Each row holds one of 10 crystals of space group P4/mmm that contain potassium. The columns give density of states near the Fermi level and lattice parameter a. The values come from calculations with PBEsol in Quantum ESPRESSO.

\begin{tabular}{lrr}
\hline
crystal & DOS within 0.2 eV of the Fermi level (states/eV per atom) & a (Å) \\
\hline
K2TiMoO6 & 0.093 & 3.89 \\
CsK3 & 0.897 & 5.33 \\
K2ZrWS6 & 0.378 & 4.85 \\
KLaCd2O4 & 0.101 & 4.29 \\
K2TiWO6 & 0.082 & 3.90 \\
KLaRu2O6 & 0.683 & 3.95 \\
K2ZrWO6 & 0.096 & 4.02 \\
KLaNb2O6 & 0.271 & 4.02 \\
K2ZrWSe6 & 0.479 & 5.10 \\
K2SnPbH6 & 0.100 & 4.39 \\
\hline
\end{tabular}

At 0.897 states/eV per atom, CsK3 has the highest density of states near the Fermi level in the table. At the other end stands K2TiWO6, with 0.082 states/eV per atom. In most pairs of crystals, the one with the higher density of states near the Fermi level also has the larger lattice parameter a. Compare KLaRu2O6 with K2SnPbH6. The density of states near the Fermi level of KLaRu2O6 is higher: 0.683 states/eV per atom against 0.100 states/eV per atom. The lattice parameter a of KLaRu2O6 is smaller: 3.95 Å against 4.39 Å. One element moves down its group in K2ZrWO6 0.096 states/eV per atom, K2ZrWS6 0.378 states/eV per atom, K2ZrWSe6 0.479 states/eV per atom. The density of states near the Fermi level climbs at every step. A calculated crystal need not be one that can be made. Several of these exist only on paper.